### Table of mean nearest-neighbour distance and effective hole mass for crystals that contain sulfur

For 15 crystals that contain sulfur we give the mean nearest-neighbour distance and effective hole mass. All values were computed with HSE06 using VASP 6.6.1.

```
crystal	structure	mean nearest-neighbour distance (Å)	hole mass (mₑ)
Ba2Ca2BiAsS	I4mm	2.99	0.286
Ca2Mg4Se3S3	P2/c	2.67	0.481
ZnCd3Te3S	Amm2	2.66	0.235
SnS2	Fd-3m	2.56	0.833
Mg3ZnTeSe2S	Amm2	2.53	0.472
Ga4Ge2SeS	I-4	2.45	0.264
ZnIn2S4	P-42m	2.40	0.524
ZnInCdCuS4	I-4	2.39	0.573
ZnS	zinc blende	2.35	0.398
Cu2ZnSnS4	I-4	2.34	0.435
TiCu2HgS4	I-42m	2.32	0.710
GeSnS4	P222_1	2.28	0.719
ZnBeS2	Pmc2_1	2.17	0.581
Al2Ag2S3O	C2	2.11	1.628
Al2Ag2SO3	C2	1.99	1.758
```

On the whole, the mean nearest-neighbour distance is smaller where the effective hole mass is larger. SnS2 and Cu2ZnSnS4 go against this: SnS2 has the larger effective hole mass (0.833 mₑ against 0.435 mₑ), yet its mean nearest-neighbour distance is larger (2.56 Å against 2.34 Å). The extremes of mean nearest-neighbour distance are Ba2Ca2BiAsS with 2.99 Å and Al2Ag2SO3 with 1.99 Å.